### Calculated bulk modulus, Young's modulus and lattice parameter a of crystals of space group I222

In this example, 10 crystals of space group I222 are compared. Their bulk modulus, Young's modulus and lattice parameter a were calculated with MACE-MPA-0, using MACE.

```
crystal        bulk modulus (GPa)  Young's modulus (GPa)   a (Å)
BaAlGaTe4                    19.5                   32.6  6.8189
SrAlGaTe4                    24.0                   37.6  6.8020
CaAlGaTe4                    25.6                   31.0  6.7852
K3NbAg6P2S12                 32.1                   29.0  6.6582
Cs4VInP4                     22.5                   18.4  6.4431
Na4ZnCdS4                    26.9                   30.3  6.4237
Cs4MnCoS4                    18.0                   18.9  6.2325
LiCuAg6O4                    76.5                   53.5  5.8542
ZrTi2NbGe4O16               160.1                  148.5  5.4064
Hf2Ti4SiGeO16               175.9                  156.9  5.3750
```

As a rule, crystals with a higher Young's modulus are seen to have a higher bulk modulus as well, although there are exceptions. An exception to this tendency is formed by BaAlGaTe4 and K3NbAg6P2S12. The Young's modulus of BaAlGaTe4 is higher (32.6 GPa against 29.0 GPa), yet its bulk modulus (19.5 GPa) is lower than that of K3NbAg6P2S12 (32.1 GPa). A second case of this kind is given by SrAlGaTe4 and Na4ZnCdS4. The Young's modulus is 37.6 GPa for SrAlGaTe4 and 30.3 GPa for Na4ZnCdS4, so it is higher for SrAlGaTe4. The bulk modulus, however, is 24.0 GPa for SrAlGaTe4 and 26.9 GPa for Na4ZnCdS4, which means that it is lower for SrAlGaTe4. A single element is replaced by the next one down its group in the series CaAlGaTe4 25.6 GPa, SrAlGaTe4 24.0 GPa, BaAlGaTe4 19.5 GPa. At each step, the bulk modulus falls. The lowest bulk modulus in this set, 18.0 GPa, belongs to Cs4MnCoS4, and the highest bulk modulus, 175.9 GPa, belongs to Hf2Ti4SiGeO16.